The maximum zone-centre phonon frequency without LO shift, density and shear modulus of 11 crystals of space group C2/m have been calculated with PET-OMAD-S, using UPET 0.3.1. The results are collected in the following table. Unlike the other columns, the mean atomic mass follows directly from the formula.

```
crystal     mean atomic mass (u)  max. phonon at Γ, no LO shift (cm⁻¹)  density (g/cm³)  shear modulus (GPa)
Al2O3                       20.4                                811.40              3.6                  103
YInN2                       57.9                                591.06              7.1                   94
HfMo5N6                     61.9                                617.73             10.2                  188
NbWSi4                      64.8                                380.81              7.8                  137
Cu6Pt                       82.3                                242.36             11.4                   49
Zr2Hf5N7                    83.8                                564.85             12.1                  150
ZrTa3C4                     85.3                                688.01             12.5                  156
Ta3NbC4                     85.5                                694.55             12.9                  152
Hf3NbN4                     85.6                                569.04             12.7                  151
La4AlAgSn2                 116.0                                228.97              7.1                   22
Tl2SnPbTe4                 155.6                                115.48              8.1                   10
```

- Crystals with a higher maximum zone-centre phonon frequency without LO shift tend to have a higher shear modulus as well.
- An exception is found in Al2O3 and HfMo5N6: the maximum zone-centre phonon frequency without LO shift of Al2O3 is higher (811.40 cm⁻¹ against 617.73 cm⁻¹), yet its shear modulus is lower (103 GPa against 188 GPa).
- A further exception is found for YInN2 and NbWSi4: the maximum zone-centre phonon frequency without LO shift of YInN2 is higher (591.06 cm⁻¹ against 380.81 cm⁻¹), yet its shear modulus is lower (94 GPa against 137 GPa).
- For Al2O3 a maximum zone-centre phonon frequency without LO shift of 811.40 cm⁻¹ was obtained, the highest in the set, and for Tl2SnPbTe4 one of 115.48 cm⁻¹, the lowest.